**Computed electron affinity, minimum direct gap, mean nearest-neighbour distance and surface energy across films with (111) faces**

Collected below are 17 films with (111) faces and their electron affinity, minimum direct gap, mean nearest-neighbour distance and surface energy, each value the result of a PBEsol calculation in VASP.

```
crystal        crystal structure    film  electron affinity (eV)  minimum direct gap (eV)  mean nearest-neighbour distance (Å)  surface energy (J/m²)
Cu2O(111)                  Pn-3m   7.4 Å                   4.326                     0.59                               1.8307                  0.943
Li2O(111)           antifluorite   7.9 Å                   0.947                     3.00                               1.9812                  0.600
Ag2O(111)                  Pn-3m   5.4 Å                   4.667                     0.73                               2.0449                  0.620
CeO2(111)               fluorite   6.2 Å                   4.373                     1.95                               2.2947                  0.797
CaF2(111)               fluorite  12.5 Å                   1.285                     7.03                               2.3417                  0.417
SnF2(111)               fluorite  10.0 Å                   2.704                     3.14                               2.3857                  0.150
Na2O(111)           antifluorite  16.0 Å                   1.423                     1.67                               2.3949                  0.373
SrF2(111)               fluorite   6.6 Å                   1.301                     6.49                               2.4661                  0.378
Li2Se(111)          antifluorite  13.7 Å                   1.443                     3.19                               2.5532                  0.335
Cs2HfCl6(111)              Fm-3m  11.9 Å                   2.613                     4.22                               2.6939                  0.062
Mg2Si(111)          antifluorite   7.3 Å                   2.786                     1.29                               2.6978                  0.677
Mg2Ge(111)          antifluorite  11.0 Å                   2.865                     0.79                               2.7157                  0.651
Li2Te(111)          antifluorite   7.4 Å                   1.677                     3.13                               2.7380                  0.270
Cs2SnBr6(111)              Fm-3m  12.5 Å                   4.730                     1.53                               2.8718                  0.065
Mg2Sn(111)          antifluorite  15.6 Å                   3.188                     0.92                               2.8775                  0.513
K2S(111)            antifluorite  12.7 Å                   1.105                     2.27                               3.1740                  0.189
Rb2Se(111)          antifluorite   9.2 Å                   1.311                     1.97                               3.4412                  0.152
```

Looking at electron affinity alone, Cs2SnBr6(111) leads with 4.730 eV, and Li2O(111) trails with 0.947 eV. Where the minimum direct gap is larger, the electron affinity is mostly smaller. The tendency has exceptions, among them Cs2HfCl6(111) and K2S(111). Although the minimum direct gap of Cs2HfCl6(111) is larger, at 4.22 eV against 2.27 eV, its electron affinity is larger: 2.613 eV against 1.105 eV. With a minimum direct gap of 1.95 eV against 1.97 eV, CeO2(111) and Rb2Se(111) are close in that respect. Their electron affinities are not, at 4.373 eV and 1.311 eV. For electron affinity, the 3 crystals that contain lithium average 1.356 eV, against 2.763 eV for the others.